For this comparison I took 20 crystals of three elements and calculated their minimum direct gaps with G0W0@PBE, using VASP 6.6.1. The atomic positions and cells had been relaxed with PBEsol before I ran these calculations. The mean atomic mass is not a result of the calculations. I read it off the formula.

```
crystal,structure,minimum direct gap (eV),mean atomic mass (u)
ScAl3O6,R3,8.0,22.19
KNa2Cl3,Immm,7.8,31.90
Na3BrCl2,I4/mmm,7.5,36.63
LiPN2,I-42d,6.2,16.48
AlB2N3,I-4m2,5.1,15.10
RbLiS,P6_3/mmc,4.2,41.49
ZrTiO4,I-4m2,4.2,33.85
HfGe3O8,Immm,3.5,43.70
NaNbO3,cubic perovskite,3.5,32.78
Na3AsS4,I-43m,3.1,34.02
ScB3N4,P3m1,3.0,16.68
YGa3N4,P3m1,2.5,44.26
GaBP2,R3m,2.0,35.62
Al3P2N,I-4m2,1.7,26.15
Sc2GaN3,I4/mmm,1.4,33.61
LiTaTe2,P6_3/mmc,1.3,110.77
Al4Sb3P,Pmm2,1.3,63.02
Cd3Te2Se,I-4m2,1.1,111.90
VInC2,P6_3mc,1.1,47.45
KMgBi,P4/nmm,0.9,90.79
```

The mean atomic mass and the minimum direct gap largely move against each other: the higher the one, the smaller the other, as a rule. The rule does not hold for Na3BrCl2 compared with ScB3N4. Its mean atomic mass is higher (36.63 u versus 16.68 u), but its minimum direct gap is larger (7.5 eV versus 3.0 eV). I found another exception in RbLiS and Al3P2N. Although RbLiS has the higher mean atomic mass of the two, 41.49 u versus 26.15 u, its minimum direct gap is larger: 4.2 eV against 1.7 eV for Al3P2N.